### Table of crystals that contain barium with electronic permittivity, static permittivity and effective electron mass

The electronic permittivity, static permittivity and effective electron mass of 18 crystals that contain barium are given below. Each value is a calculated result. The calculations used PBE in VASP.

| crystal | structure | electronic relative permittivity | static relative permittivity | electron mass (mₑ) |
|---|---|---|---|---|
| BaSr3F8 | Pm-3m | 2.3 | 8 | 0.5 |
| BaAl2B2O7 | R32 | 2.5 | 6 | 0.5 |
| BaLiF3 | cubic perovskite | 2.6 | 18 | 0.6 |
| BaSrH3NO6 | P-6 | 2.8 | 10 | 3.1 |
| BaSr3Cl4F4 | I4mm | 2.9 | 11 | 0.6 |
| Ba3SrCl4F4 | I4mm | 2.9 | 11 | 0.6 |
| Ba3CaCl8 | Pm-3m | 2.9 | 11 | 0.6 |
| BaCSNCl | P2_1/m | 3.3 | 8 | 1.3 |
| Ba3CaBr8 | Pm-3m | 3.3 | 12 | 0.5 |
| Ba2Br2O | Cmmm | 3.7 | 13 | 0.6 |
| BaCaZr2O6 | Pmm2 | 4.6 | 41 | 0.7 |
| Ba2ZrSnO6 | Fm-3m | 4.6 | 28 | 0.5 |
| Ba2LiReO6 | Fm-3m | 4.7 | 31 | 1.0 |
| BaZrO3 | I4/mcm | 4.9 | 66 | 0.5 |
| Ba2TiSnO6 | P4mm | 5.1 | 30 | 0.5 |
| Ba3Nb2ZnO9 | P-3m1 | 5.1 | 74 | 0.9 |
| Ba4TiSn3O12 | Im-3m | 5.1 | 45 | 0.3 |
| BaSrTiPbO6 | Pmm2 | 5.6 | 42 | 0.7 |

The static permittivity mostly grows with the electronic permittivity. A few crystals may break this pattern. BaCSNCl and BaLiF3 go against this tendency. BaCSNCl has the higher electronic permittivity, 3.3 against 2.6. Yet its static permittivity is lower, 8 against 18. Consider the 11 crystals that contain oxygen. On average their static permittivity is 35. The other crystals average 11. Ba3Nb2ZnO9 has the highest static permittivity in the table, at 74. BaAl2B2O7 has the lowest, at 6. Calculations of this kind do not show whether all of these crystals can be made. Some exist only on paper.